For 8 crystals of space group R3m, the lattice thermal conductivity at 300 K and basal-plane thermal expansion coefficient at 300 K were calculated with PBEsol in VASP 6.6.1 and are given below.

```
crystal  lattice thermal conductivity at 300 K (W/(m K))  basal-plane thermal expansion coefficient at 300 K (×10⁻⁶/K)
AlBAsN                                            134.18                                                           4.3
GaInN2                                             71.12                                                           5.1
GeTe                                                3.91                                                          16.7
Si3Sn                                              44.06                                                           3.8
Zn2TeS                                              9.48                                                          10.3
AlN                                               207.42                                                           3.2
Si3Ge                                              67.51                                                           3.5
ZnBeS2                                             27.56                                                           7.4
```

- Where the basal-plane thermal expansion coefficient at 300 K is larger, the lattice thermal conductivity at 300 K is usually lower.
- The trend does not hold for AlBAsN compared with Si3Ge. With a basal-plane thermal expansion coefficient at 300 K of 4.3 ×10⁻⁶/K against 3.5 ×10⁻⁶/K, AlBAsN still has the higher lattice thermal conductivity at 300 K, 134.18 W/(m K) against 67.51 W/(m K).
- GeTe has the largest basal-plane thermal expansion coefficient at 300 K in the table (16.7 ×10⁻⁶/K), and AlN has the smallest basal-plane thermal expansion coefficient at 300 K (3.2 ×10⁻⁶/K).
- Splitting the table into the 3 crystals that contain nitrogen and the rest gives mean basal-plane thermal expansion coefficients at 300 K of 4.2 ×10⁻⁶/K and 8.3 ×10⁻⁶/K.